Values of density of states near the Fermi level and bulk modulus for 8 crystals that contain lithium follow. They were calculated with PW91 in SIESTA. The formula alone gives the mean atomic mass. It is not a calculated result.

```
crystal   structure  DOS within 0.2 eV of the Fermi level (states/eV per atom)  bulk modulus (GPa)  mean atomic mass (u)
LiPt3    Cu3Au type                                                        0.6              184.46                148.05
Li2InNi       F-43m                                                        0.5               61.54                 46.85
LiAg      CsCl type                                                        0.3               47.28                 57.41
LiLaAg2      P4/mmm                                                        0.7               45.09                 90.40
LiHg      CsCl type                                                        0.3               41.42                103.77
Li2Al          Cmcm                                                        0.3               35.99                 13.62
Li2In          Cmcm                                                        0.3               28.88                 42.90
LiMg      CsCl type                                                        0.4               28.51                 15.62
```

Crystals with a higher mean atomic mass mostly have a higher bulk modulus. LiHg is an exception: its mean atomic mass is higher than that of Li2InNi (103.77 u against 46.85 u), yet its bulk modulus is lower (41.42 GPa against 61.54 GPa).